**Volume per atom, formation energy, band gap and density of crystals that contain selenium**

The table lists volume per atom, formation energy, band gap and density for 9 crystals that contain selenium, all computed with vdW-DF3-opt2 in Quantum ESPRESSO.

| crystal | structure | volume per atom (Å³) | formation energy (eV/atom) | band gap (eV) | density (g/cm³) |
|---|---|---|---|---|---|
| Au2GeSe3 | Cm | 24.66 | 0.0125 | 0.0 | 7.895 |
| Ge3Te2Se | P3m1 | 25.78 | -0.1565 | 0.6 | 5.927 |
| Cd3Te2Se | P-3m1 | 26.03 | -0.3283 | 0.0 | 7.139 |
| Cd4TeSeS2 | I-4 | 28.57 | -0.5697 | 0.5 | 5.234 |
| Cd2SeS | I-42d | 27.17 | -0.6279 | 0.6 | 5.131 |
| Li2GeSe3 | Cm | 23.61 | -0.6726 | 0.0 | 3.791 |
| CaSn3Se4 | Pm-3m | 26.84 | -0.9100 | 0.0 | 5.508 |
| LiGaSeS | I2_12_12_1 | 21.49 | -1.0153 | 2.4 | 3.625 |
| Ca3SnSe4 | Pm-3m | 25.90 | -1.7393 | 0.3 | 4.447 |

Crystals with a higher formation energy mostly have a higher density too. Cd2SeS and CaSn3Se4 go against this: Cd2SeS has the higher formation energy (-0.6279 eV/atom vs -0.9100 eV/atom), yet its density is lower (5.131 g/cm³ vs 5.508 g/cm³). At 7.895 g/cm³, the density of Au2GeSe3 is the highest here. The density of LiGaSeS, 3.625 g/cm³, is the lowest.